For 6 crystals of space group Cmce, I calculated the lattice parameter b and volume per atom with rVV10 as implemented in the unnamed code. The results are collected in the following table.

| crystal | b (Å) | volume per atom (Å³) |
|---|---|---|
| SnO | 5.316 | 18.780 |
| CuO | 5.492 | 10.770 |
| LiF2 | 4.053 | 9.694 |
| Se2C | 5.702 | 27.773 |
| GeO | 4.872 | 15.610 |
| CO2 | 4.824 | 13.987 |

Looking at the volumes per atom and lattice parameters b together, a larger volume per atom is mostly accompanied by a larger lattice parameter b. The tendency does not hold for GeO and CuO. The volume per atom of GeO is larger (15.610 Å³, against 10.770 Å³ for CuO). Its lattice parameter b is smaller (4.872 Å, against 5.492 Å). Of the crystals in the table, Se2C has the largest volume per atom (27.773 Å³) and LiF2 the smallest (9.694 Å³).